Below are 7 crystals of space group Pm. Their band gaps were calculated with rSCAN. The program was VASP. Structure relaxation was done separately, with r2SCAN+D3(BJ). Note the difference between the columns. The mean atomic mass follows from the formula, not from the calculations.

```
crystal,band gap (eV),mean atomic mass (u)
Nb2W2TeSe2S5,0.000,83
CuSn5O6,0.000,63
CdSn5O6,0.000,67
Mo4TeSe3S4,0.645,73
ZnSn5O6,0.741,63
MgSn5O6,0.768,59
W4TeSe3S4,0.831,102
```

Sort the crystals by band gap. The mean atomic mass then follows no clear trend.